Density of states at the Fermi level and net spin moment per atom for a set of crystals of four elements

Calculated density of states at the Fermi level and net spin moment per atom are tabulated for 6 crystals of four elements. Calculations were done with PBEsol+U in VASP. Relaxation of the structures was done earlier, with PBEsol, a different method. The mean atomic mass column is fixed by composition and is not a result of the calculations.

```
crystal     structure  DOS at the Fermi level (states/eV per atom)  mean atomic mass (u)  net moment per atom (μB)
Gd2GaAu2Bi      P-6m2                                         0.56                 164.5                       2.5
La2TiGaO6      P4/mmm                                         0.30                  49.1                       0.1
Pr2TiZnO6       Fm-3m                                         2.08                  49.1                       0.4
Pr2TiCdO6       Fm-3m                                         2.39                  53.8                       0.4
Pr2TiNiO6       Fm-3m                                         2.02                  48.4                       0.6
Pr2TiMnO6       Fm-3m                                         1.39                  48.1                       0.9
```

Of all entries, Gd2GaAu2Bi has the largest net spin moment per atom (2.5 μB) and La2TiGaO6 the smallest (0.1 μB). The density of states at the Fermi level and the net spin moment per atom vary independently of each other in this set, as far as can be seen.